This table holds calculated values of the volume per atom and minimum direct gap for 9 crystals of space group P3m1, obtained with LAK in VASP 6.6.1.

<table>
<tr><th>crystal</th><th>volume per atom (Å³)</th><th>minimum direct gap (eV)</th></tr>
<tr><td>LaYIn2O6</td><td>14.03</td><td>2.09</td></tr>
<tr><td>SiGe7</td><td>23.70</td><td>0.49</td></tr>
<tr><td>GaAl3N4</td><td>10.80</td><td>4.24</td></tr>
<tr><td>GaInP2</td><td>23.83</td><td>1.28</td></tr>
<tr><td>Cd2SeS</td><td>28.45</td><td>1.38</td></tr>
<tr><td>MgZnO2</td><td>12.09</td><td>2.46</td></tr>
<tr><td>Y3Al2BN6</td><td>13.89</td><td>2.30</td></tr>
<tr><td>Si3Ge</td><td>21.22</td><td>1.52</td></tr>
<tr><td>GaB2PN2</td><td>10.01</td><td>1.70</td></tr>
</table>

The volume per atom is largest for Cd2SeS, at 28.45 Å³, and smallest for GaB2PN2, at 10.01 Å³. Crystals with a larger volume per atom tend to have a smaller minimum direct gap, though the relation is not strict.

Compared with SiGe7, Cd2SeS has a larger volume per atom, 28.45 Å³ against 23.70 Å³, but a minimum direct gap that is larger, 1.38 eV against 0.49 eV. The mean volume per atom is 11.57 Å³ among the 3 crystals that contain nitrogen and 20.55 Å³ among the others.